Tantalum-doped crystals and their calculated maximum atomic spin moment and change in volume per atom

The table below lists the maximum atomic spin moment and change in volume per atom of 9 tantalum-doped crystals, all calculated with r2SCAN in VASP.

| crystal | crystal structure | defect | max. spin moment of an atom (μB) | change in volume (%) |
|---|---|---|---|---|
| HfSiC2 | R3m | Ta-doped, cell of 28 atoms | 0.106 | -0.9 |
| WSnO5 | Pm | Ta-doped, cell of 28 atoms | 0.170 | 0.6 |
| SrWO4 | I4_1/a | Ta-doped, cell of 24 atoms | 0.204 | 0.0 |
| K2WO4 | C2/m | Ta-doped, cell of 28 atoms | 0.551 | 1.1 |
| SiGeO4 | Cmmm | Ta-doped, cell of 24 atoms | 0.722 | 4.2 |
| Cs2ZrI6 | Fm-3m | Ta-doped, cell of 36 atoms | 0.732 | -0.9 |
| Fe | bcc | Ta-doped, cell of 32 atoms | 2.709 | 0.9 |
| BiFeO3 | R3c | Ta-doped, cell of 40 atoms | 3.975 | -0.3 |
| Ba2NbFeO6 | Fm-3m | Ta-doped, cell of 40 atoms | 4.123 | 0.0 |

We find no clear connection between the change in volume per atom and the maximum atomic spin moment of these crystals. The maximum atomic spin moment is largest for Ta-doped Ba2NbFeO6, at 4.123 μB, and smallest for Ta-doped HfSiC2, at 0.106 μB. Splitting the table in two, we find a mean maximum atomic spin moment of 3.602 μB for the 3 crystals that contain iron and of 0.414 μB for the rest.